Values of volume per atom and density of states near the Fermi level for crystals that contain sodium

The table below lists the volume per atom and density of states near the Fermi level of 10 crystals that contain sodium, calculated with r2SCAN in VASP.

```
crystal                   volume per atom (Å³)  DOS within 0.2 eV of the Fermi level (states/eV per atom)
NaSc2AgTe2Se2 (P4/mmm)                  24.038                                                      0.221
Na2LiF6 (P321)                          11.051                                                      1.693
NaCu4S3 (P4/mmm)                        16.213                                                      0.416
NaZn2Ge2 (I4/mmm)                       18.813                                                      0.186
NaWO3 (cubic perovskite)                11.737                                                      0.198
NaLaPb2O6 (P4/mmm)                      14.985                                                      0.187
Na6HgSn2 (C2/m)                         28.677                                                      0.096
NaPb (R-3m)                             28.879                                                      0.563
Na2TiMoO6 (P4/mmm)                      11.483                                                      0.076
NaHgBr2 (R-3m)                          28.544                                                      0.993
```

Of the crystals listed, NaPb has the largest volume per atom, at 28.879 Å³, and Na2LiF6 has the smallest, at 11.051 Å³. Knowing the density of states near the Fermi level of a crystal in this table gives little indication of its volume per atom. Averaged over the 3 crystals that contain oxygen, the volume per atom is 12.735 Å³. The remaining crystals give a mean of 22.316 Å³. From calculations alone, it cannot be told whether all of these crystals can be made, and a number of them exist only on paper.